### Computed minimum direct gaps for crystals of space group P3m1

The following table gives calculated values of minimum direct gaps for 9 crystals of space group P3m1. The calculations were carried out in SIESTA at the PBEsol+D3 level. The crystal structures were taken from an earlier relaxation with r2SCAN. The column giving the mean atomic mass is determined by the formula of each crystal rather than by the calculations.

\begin{tabular}{lrr}
\hline
crystal & mean atomic mass (u) & minimum direct gap (eV) \\
\hline
AlSiCN & 20 & 4.28 \\
GeC & 42 & 3.19 \\
GaSiCN & 31 & 2.91 \\
GaAlN2 & 31 & 2.52 \\
ZnS & 49 & 2.27 \\
InSiCN & 42 & 1.63 \\
GaAlAs2 & 62 & 0.95 \\
Ga5InN6 & 46 & 0.87 \\
GaAlSb2 & 85 & 0.32 \\
\hline
\end{tabular}

A general tendency emerges from the data, in that a smaller minimum direct gap is usually found in crystals with a higher mean atomic mass. Not all crystals follow the trend, as GeC and GaAlN2 show. The mean atomic mass is higher for GeC (42 u versus 31 u), but the minimum direct gap of GeC, 3.19 eV, is larger than that of GaAlN2, 2.52 eV. At the upper end of the minimum direct gap values stands AlSiCN with 4.28 eV, and at the lower end stands GaAlSb2 with 0.32 eV.